### Computed ionisation energy, electron affinity and band gap for films that contain arsenic

The table lists the ionisation energy, electron affinity and band gap of 14 films that contain arsenic, calculated with PBE in CP2K. The calculations rest on structures relaxed earlier with PBEsol.

```
crystal           crystal structure    film  ionisation energy (eV)  electron affinity (eV)  band gap (eV)
Ga5SbAs2P2(100)               I-4m2   8.0 Å                   4.624                    4.01           0.61
Ga2InAs2P(100)                 Imm2   8.1 Å                   4.901                    3.82           1.08
AlGaIn3As5(010)                  Cm   6.3 Å                   4.998                    4.62           0.37
Al2BAs3(11-20)                 P3m1   9.5 Å                   5.004                    4.45           0.56
Ga2AsP(010)                      Cm  17.6 Å                   5.020                    3.84           1.18
Cd2AsBr(11-20)                 P3m1   6.2 Å                   5.057                    4.65           0.40
GaAlAs2(11-20)                  R3m  16.1 Å                   5.131                    4.20           0.93
AlAuAsBr(010)                    Cc  22.8 Å                   5.239                    3.58           1.66
AlGa3As2P2(010)                  Cm   9.8 Å                   5.244                    4.38           0.86
Al2In3SbAs4(010)                 Cm   4.3 Å                   5.263                    3.67           1.59
Al2GaAs3(11-20)                P3m1   8.0 Å                   5.269                    4.18           1.09
Ga3As2P(100)                   Imm2   3.9 Å                   5.349                    3.69           1.66
Al2GaAs2P(100)                 Imm2   4.0 Å                   5.543                    3.68           1.86
Al2SbAs(11-20)                 P3m1   4.2 Å                   5.550                    3.84           1.71
```

Crystals with a larger electron affinity tend to have a smaller band gap. Compared with Al2In3SbAs4(010), Al2SbAs(11-20) has a larger electron affinity (3.84 eV against 3.67 eV) but a larger band gap (1.71 eV against 1.59 eV), contrary to the trend. Another counterexample concerns GaAlAs2(11-20) and Ga5SbAs2P2(100). Although GaAlAs2(11-20) has the larger electron affinity of the two (4.20 eV versus 4.01 eV), its band gap is larger (0.93 eV versus 0.61 eV). Ga2InAs2P(100) and Al2SbAs(11-20) have nearly the same electron affinity, 3.82 eV and 3.84 eV, but clearly different values of band gap, 1.08 eV and 1.71 eV.